**Calculated maximum atomic spin moment and gap between filled and empty levels for point defects in crystals that contain calcium**

This page collects calculated values of maximum atomic spin moment and gap between filled and empty levels for 8 point defects in crystals that contain calcium. All calculations were carried out in VASP 6.6.1 with PBEsol.

```
crystal     crystal structure                                                                   defect  max. spin moment of an atom (μB)  gap between filled and empty levels (eV)
CaGeN2                  I-42d                                               Sb-doped, cell of 32 atoms                              0.12                                      0.00
Ca4Sb2Se                P-6m2                                                                   25% Sn                              0.12                                      0.00
CaLaAlO4                 I4mm                                               Zn-doped, cell of 35 atoms                              0.14                                      0.00
CaZnF4                 I4_1/a                                             Zn vacancy, cell of 23 atoms                              0.17                                      0.04
Na3CaLuSe4              P-43m                                      Na-on-Lu antisite, cell of 36 atoms                              0.19                                      0.00
Ca2BrN                   R-3m  Ca vacancy, +2.25% biaxial strain in the (0001) plane, cell of 27 atoms                              0.36                                      0.25
Sr2CaTeO6              P2_1/c                                                                  8.33% N                              0.52                                      0.20
Ca4Al6O13               I-43m                                                                  7.69% N                              0.54                                      1.09
```

Crystals with a larger maximum atomic spin moment tend to have a larger gap between filled and empty levels as well, although the trend is not without exceptions. The Na-on-Lu antisite in Na3CaLuSe4 and the Zn vacancy in CaZnF4 run counter to this tendency. The Na-on-Lu antisite in Na3CaLuSe4 has the larger maximum atomic spin moment of the two, 0.19 μB against 0.17 μB, but a smaller gap between filled and empty levels, 0.00 eV against 0.04 eV. Splitting the table by whether the crystals contain oxygen gives mean gaps between filled and empty levels of 0.43 eV for those 3 and 0.06 eV for the rest.